# Calculated maximum gap near the Fermi level and change in volume per atom of point defects in crystals that contain strontium

We calculated the maximum gap near the Fermi level and change in volume per atom of 9 point defects in crystals that contain strontium with PBE, using SIESTA 5.4.2, and collect the results in the table below.

```
crystal    crystal structure                                                               defect  max. gap near the Fermi level (eV)  change in volume (%)
SrCl2               fluorite                                                             12.5% Se                               3.939                 2.268
SrZrO3      cubic perovskite                                           Ta-doped, cell of 40 atoms                               3.072                -1.008
KSrCO3F                 Amm2  Bi-doped, +2% biaxial strain in the (11-20) plane, cell of 28 atoms                               2.602                -0.660
SrS                rock salt                                            O-doped, cell of 32 atoms                               2.577                -2.248
BaSrLi2H6             P4/mmm                                                              8.33% O                               2.114                 0.292
SrTiO3                P4/mmm    La-doped, +1% biaxial strain in the (001) plane, cell of 30 atoms                               2.007                 0.104
Sr5CdO6                 Pmmm                                           La-doped, cell of 24 atoms                               1.790                 2.581
Sr2Si                   Pnma                                                              12.5% P                               0.441                -0.866
SrMg2Bi2               P-3m1                                                             8.33% Sn                               0.409                -0.407
```

We find no evident connection between the maximum gap near the Fermi level and the change in volume per atom for this set of crystals. Among the crystals considered, La-doped Sr5CdO6 has the largest change in volume per atom (2.581 %), whereas O-doped SrS has the smallest change in volume per atom (-2.248 %).